### Calculated transverse speed of sound, Young's modulus and longitudinal speed of sound of crystals of space group P-4m2

Calculated values of transverse speed of sound, Young's modulus and longitudinal speed of sound are tabulated for 13 crystals of space group P-4m2. The method is MACE-MPA-0 and the program MACE 0.3.16.

```
crystal        transverse speed of sound (km/s)  Young's modulus (GPa)  longitudinal speed of sound (km/s)
In3AgP2Se2                                  1.9                   46.8                                3.84
In2Ni2SnSb                                  2.0                   80.2                                3.76
Si3Pb                                       2.2                   59.5                                4.24
TiIr2Mo5                                    2.3                  182.4                                5.11
Ti2MnAl2FePt2                               2.5                  162.1                                5.05
MgCuO2                                      2.8                   96.5                                6.04
Mn4FeCoGe2                                  3.1                  198.8                                5.38
Y2AlInN4                                    3.2                  139.9                                6.17
TiCo3Ru3Mo                                  3.2                  265.6                                6.07
CrFe2Co2Ni7                                 3.5                  275.1                                6.37
MoSiC2                                      3.6                  179.7                                6.79
TiAlN2                                      4.5                  199.2                                8.65
SiC3                                        7.0                  381.5                               11.40
```

Crystals with a higher transverse speed of sound mostly have a higher Young's modulus as well. The tendency does not hold for Y2AlInN4 and TiIr2Mo5. Although Y2AlInN4 has the higher transverse speed of sound of the two (3.2 km/s, 2.3 km/s), its Young's modulus of 139.9 GPa is lower than the 182.4 GPa of TiIr2Mo5. MoSiC2 and TiCo3Ru3Mo are a further exception. MoSiC2 has the higher transverse speed of sound (3.6 km/s against 3.2 km/s), yet its Young's modulus of 179.7 GPa is lower than that of TiCo3Ru3Mo, which is 265.6 GPa. Averaged over the 3 crystals that contain indium, the Young's modulus is 89.0 GPa, against 200.0 GPa for the rest.